We calculated the mean nearest-neighbour distance and density of 9 crystals of space group P4/nmm that contain arsenic with PET-MAD-S 1.6, using UPET, and collected the results in this table. No calculation is needed for the mean atomic mass, since the formula fixes it.

| crystal | mean nearest-neighbour distance (Å) | mean atomic mass (u) | density (g/cm³) |
|---|---|---|---|
| KMgAs | 2.965 | 46.11 | 2.862 |
| NaMgAs | 2.770 | 40.74 | 2.976 |
| RbCaAs | 3.146 | 66.82 | 3.172 |
| LiMgAs | 2.623 | 35.39 | 3.374 |
| NbSiAs | 2.617 | 65.30 | 6.674 |
| LaFeAsO | 2.332 | 71.42 | 6.983 |
| MoSiAs | 2.547 | 66.32 | 7.288 |
| CuHgAs | 2.466 | 113.02 | 10.169 |
| YInPt2As | 2.700 | 133.76 | 10.675 |

- The mean nearest-neighbour distance and the density mostly move in opposite directions, so a larger mean nearest-neighbour distance usually means a lower density.
- YInPt2As and LaFeAsO go against the trend. With 2.700 Å against 2.332 Å, YInPt2As has the larger mean nearest-neighbour distance, yet its density of 10.675 g/cm³ is higher than the 6.983 g/cm³ of LaFeAsO.
- With a mean nearest-neighbour distance of 2.623 Å for LiMgAs and 2.617 Å for NbSiAs, the two are almost level, yet their values of density differ clearly, at 3.374 g/cm³ and 6.674 g/cm³.